We calculate the Fermi velocity and volume per atom of 13 crystals that contain niobium with LDA, using Quantum ESPRESSO 7.5, and collect the values in the table below. The formula fixes the mean atomic mass, so this column does not depend on the calculations.

\begin{tabular}{lrrrr}
\hline
crystal & structure & mean atomic mass (u) & mean Fermi velocity (×10⁵ m/s) & volume per atom (Å³) \\
\hline
NbS2 & CdI2 type & 52.34 & 5.09 & 17.72 \\
NbPd3 & I4/mmm & 103.04 & 4.67 & 14.64 \\
TiNbRu2 & Heusler & 85.73 & 3.49 & 14.50 \\
NbTeS & R3m & 84.19 & 2.09 & 21.46 \\
La2ScNb & Pmm2 & 103.92 & 2.58 & 24.71 \\
NbCrC & P3m1 & 52.30 & 3.86 & 11.44 \\
NbCoSb & half-Heusler & 91.20 & 2.14 & 16.75 \\
HfNbCN & P4/mmm & 74.35 & 8.13 & 11.02 \\
TiNbN2 & P4/mmm & 42.20 & 8.13 & 9.76 \\
NbS & rock salt & 62.48 & 7.43 & 15.28 \\
NbSi2 & I4/mmm & 49.69 & 6.78 & 14.25 \\
Y2ScNb & Pmm2 & 78.92 & 2.39 & 23.70 \\
NbRu & CsCl type & 96.99 & 3.54 & 15.16 \\
\hline
\end{tabular}

NbS and NbRu have nearly the same volume per atom, 15.28 Å³ and 15.16 Å³, but their Fermi velocity differs clearly: 7.43 ×10⁵ m/s against 3.54 ×10⁵ m/s. In most cases, a crystal with a larger volume per atom has a lower Fermi velocity. NbS2 and TiNbRu2 go against this tendency: NbS2 has the larger volume per atom (17.72 Å³ against 14.50 Å³), yet its Fermi velocity is higher (5.09 ×10⁵ m/s against 3.49 ×10⁵ m/s).